**Results for crystals of space group P6_3/mmc: density and volume per atom**

The following table gives calculated values for 20 crystals of space group P6_3/mmc: the density and volume per atom, obtained with PBE in the unnamed code. Of the listed quantities, the mean atomic mass is the one that does not depend on the calculations, since the formula determines it.

| crystal | density (g/cm³) | mean atomic mass (u) | volume per atom (Å³) |
|---|---|---|---|
| IrB3 | 9.5 | 56 | 9.8 |
| CaBC | 3.4 | 21 | 10.4 |
| Ru2AlC | 8.2 | 60 | 12.2 |
| FePt4 | 18.4 | 167 | 15.1 |
| Ir2As | 16.8 | 153 | 15.1 |
| TaAu3P | 14.4 | 161 | 18.6 |
| TaAs3 | 9.0 | 101 | 18.8 |
| Al2Pt | 7.1 | 83 | 19.3 |
| CaBeSe | 3.6 | 43 | 19.4 |
| Ti | 4.1 | 48 | 19.6 |
| AsP2 | 3.6 | 46 | 20.8 |
| BaC3 | 3.4 | 43 | 21.0 |
| AlCd2 | 6.5 | 84 | 21.4 |
| ZnSe3 | 4.8 | 76 | 26.2 |
| SrAl2Te3 | 5.0 | 87 | 29.2 |
| RbGe2Sb3 | 5.5 | 99 | 30.1 |
| InTe3 | 6.8 | 124 | 30.2 |
| Bi | 11.0 | 209 | 31.6 |
| BaBr3 | 4.9 | 94 | 31.8 |
| Cs3Sc2I9 | 4.0 | 116 | 47.8 |

As a tendency, a higher mean atomic mass goes with a higher density. A few crystals may depart from it. An exception can be seen in Cs3Sc2I9 and IrB3. With a mean atomic mass of 116 u against 56 u, Cs3Sc2I9 has the higher mean atomic mass, and still its density is lower: 4.0 g/cm³ against 9.5 g/cm³ for IrB3. For Cs3Sc2I9 the lower density follows from the space its atoms occupy. Each atom has 47.8 Å³, while in IrB3 each has 9.8 Å³, and this outweighs the heavier atoms of Cs3Sc2I9.